## Crystals that contain sulfur, computed density and volume per atom

Calculated density and volume per atom for 10 crystals that contain sulfur follow. Method: PBE, program: VASP 6.6.1. Mean atomic mass follows directly from composition and needs no calculation.

```
crystal	structure	mean atomic mass (u)	density (g/cm³)	volume per atom (Å³)
Ru3S	Cu3Au type	84	10.16	13.70
Ge4S	P-6m2	65	4.21	25.48
ZrS	rock salt	62	5.73	17.85
Se3S2	P6/mmm	60	4.70	21.28
SnS3	Fm-3m	54	4.78	18.66
Sc2GaS	P-4m2	48	3.10	25.67
GaS3	Im-3m	41	3.85	17.88
MgS	Pm-3n	28	1.65	28.31
Mg4S	P-43m	26	1.73	24.83
BeS	Cmme	21	1.25	27.25
```

- A higher density generally goes with a higher mean atomic mass, though not in every case.
- SnS3 and Ge4S break the pattern. Density: 4.78 g/cm³ for SnS3, 4.21 g/cm³ for Ge4S. Mean atomic mass: 54 u for SnS3, 65 u for Ge4S, so the mean atomic mass of SnS3 is lower.
- The lower density of Ge4S comes from more room per atom, not lighter atoms. Volume per atom is 25.48 Å³ for Ge4S and 18.66 Å³ for SnS3. Since density is mean atomic mass divided by volume per atom, this outweighs the heavier atoms of Ge4S.
- Of all entries, Ru3S shows the highest density (10.16 g/cm³) and BeS the lowest (1.25 g/cm³).